Results for crystals of four elements: effective electron mass, volume per atom and effective hole mass

For 10 crystals of four elements, the effective electron mass, volume per atom and effective hole mass were calculated with r2SCAN+D3(BJ), using VASP. The results are collected in the following table.

| crystal | electron mass (mₑ) | volume per atom (Å³) | hole mass (mₑ) |
|---|---|---|---|
| ZrHfMo4O16 (C2/m) | 1.04 | 14.4 | 2.20 |
| Mo4Te6SeS (Pm) | 0.81 | 23.7 | 1.35 |
| W3TeSe2S3 (Cm) | 0.62 | 20.1 | 0.77 |
| WMoSeS3 (P3m1) | 0.58 | 18.5 | 0.73 |
| Y2Bi2Te3Se3 (Cm) | 0.27 | 31.4 | 0.65 |
| Bi5SbTe2S7 (Cm) | 0.19 | 27.9 | 0.49 |
| Mg2SiPbP4 (I-4) | 0.35 | 23.1 | 0.35 |
| Ga3In5Se5S3 (Pm) | 0.16 | 26.5 | 0.31 |
| TiSnSe2S2 (P3m1) | 0.69 | 22.7 | 0.21 |
| Bi2Sb2Te5Se (R3m) | 0.16 | 32.7 | 0.17 |

Of all the crystals listed, Bi2Sb2Te5Se had the largest volume per atom and ZrHfMo4O16 the smallest. Where the volume per atom was larger, the effective electron mass was mostly smaller.

This did not hold for Mo4Te6SeS and WMoSeS3. The volume per atom of Mo4Te6SeS was larger (23.7 Å³ against 18.5 Å³), while its effective electron mass was larger (0.81 mₑ against 0.58 mₑ). Crystals that contain bismuth, of which there were 3, had a mean volume per atom of 30.7 Å³, compared with 21.3 Å³ for all others.